Computed Debye temperature and volume per atom of crystals of the Cu3Au type

For 6 crystals of the Cu3Au type, the Debye temperature and volume per atom given here were computed with r2SCAN+SOC, using the unnamed code.

```
crystal  elastic Debye temperature (K)  volume per atom (Å³)
LaPd3                           272.69                18.536
ZrIr3                           399.86                15.470
LuIn3                           201.13                23.662
LaIn3                           224.69                27.052
TaIr3                           437.38                14.805
TiPd3                           406.01                14.751
```

The Debye temperature and the volume per atom largely move against each other, and a smaller volume per atom is found mostly among the crystals whose Debye temperature is higher. Among the crystals that break the pattern are LaIn3 and LuIn3, where a higher Debye temperature for LaIn3 (224.69 K against 201.13 K) goes with a larger volume per atom (27.052 Å³ against 23.662 Å³).